### Films that contain antimony compared by ionisation energy, surface energy and mean nearest-neighbour distance

All values in the table are calculated. They cover the ionisation energy, surface energy and mean nearest-neighbour distance of 10 films that contain antimony and come from PBEsol runs in VASP.

```
crystal             crystal structure    film  ionisation energy (eV)  surface energy (J/m²)  mean nearest-neighbour distance (Å)
NaMgSb(101)                    P4/nmm  11.8 Å                     4.7                    0.7                                 2.94
LiSbTe2(11-20)                  P-3m1   8.5 Å                     4.7                    0.4                                 2.79
BiSbSe3(010)                       Cc   7.5 Å                     5.1                    0.2                                 2.65
Ga2InSb3(100)                    Imm2   4.4 Å                     4.8                    0.4                                 2.64
GaIn2SbAs2(11-20)                P3m1   6.5 Å                     4.9                    0.5                                 2.59
Ga2In2SbAs3(11-20)                R3m   6.4 Å                     4.9                    0.6                                 2.54
In3SbP2(100)                    I-4m2   4.3 Å                     4.8                    0.5                                 2.54
GaBSb2(11-20)                    P3m1   4.0 Å                     5.1                    0.5                                 2.30
KSbF6(001)                      Fm-3m   4.5 Å                     9.4                    0.1                                 1.99
ZnSb2O6(001)                 P4_2/mnm   9.3 Å                     7.3                    2.0                                 1.95
```

Crystals with a higher ionisation energy tend to have a smaller mean nearest-neighbour distance. The tendency does not hold for BiSbSe3(010) against In3SbP2(100): the ionisation energy is higher for BiSbSe3(010) (5.1 eV against 4.8 eV), whereas its mean nearest-neighbour distance is larger (2.65 Å against 2.54 Å).